# Exercise: comparing volume per atom and formation energy across crystals of space group Pnma

The values in the table are not measured but calculated: volume per atom and formation energy for 7 crystals of space group Pnma, obtained with PBE in VASP. The mean atomic mass is not a result of the calculations. It follows directly from the chemical formula.

<table>
<tr><th>crystal</th><th>volume per atom (Å³)</th><th>mean atomic mass (u)</th><th>formation energy (eV/atom)</th></tr>
<tr><td>VCoP</td><td>11.44</td><td>46.95</td><td>−0.85</td></tr>
<tr><td>LiNiP</td><td>12.52</td><td>32.20</td><td>−0.69</td></tr>
<tr><td>NbFeP</td><td>12.86</td><td>59.91</td><td>−0.89</td></tr>
<tr><td>HfWC</td><td>14.13</td><td>124.78</td><td>−0.42</td></tr>
<tr><td>TmCo2Si</td><td>14.51</td><td>78.72</td><td>−0.55</td></tr>
<tr><td>MgSc2FeSn3</td><td>22.12</td><td>75.17</td><td>−0.27</td></tr>
<tr><td>PrCoBi</td><td>23.12</td><td>136.27</td><td>−0.34</td></tr>
</table>

The volume per atom ranges from 11.44 Å³ for VCoP up to 23.12 Å³ for PrCoBi. Crystals with a higher mean atomic mass mostly have a larger volume per atom as well. Check HfWC and MgSc2FeSn3 for yourself. HfWC has the higher mean atomic mass (124.78 u, against 75.17 u for MgSc2FeSn3), yet its volume per atom (14.13 Å³) is smaller than that of MgSc2FeSn3 (22.12 Å³). Of the crystals in the table, 3 contain phosphorus. Their mean volume per atom is 12.27 Å³, compared with 18.47 Å³ for all the others.